This table covers 8 crystals of three elements. For each, it gives the formation energy, maximum atomic spin moment and density, calculated with r2SCAN in VASP 6.6.1.

| crystal | formation energy (eV/atom) | max. spin moment of an atom (μB) | density (g/cm³) |
|---|---|---|---|
| MnW3B8 (Pm) | −0.302 | 3.00 | 10.664 |
| V3IrO8 (C2/m) | −2.227 | 0.93 | 6.535 |
| Ca2Mn3O8 (C2/m) | −2.545 | 2.87 | 4.128 |
| LaNi2Pd3 (Cmmm) | −0.474 | 0.67 | 9.486 |
| VNiO3 (Cmcm) | −2.021 | 1.65 | 3.851 |
| CeGaO3 (cubic perovskite) | −2.893 | 0.97 | 7.414 |
| Fe3TeO6 (R3) | −1.328 | 3.93 | 5.779 |
| CoSnF6 (Fm-3m) | −2.463 | 2.76 | 3.832 |

The maximum atomic spin moment does not follow the density in any clear way here. For maximum atomic spin moment, Fe3TeO6 stands at the top with 3.93 μB. LaNi2Pd3 stands at the bottom with 0.67 μB.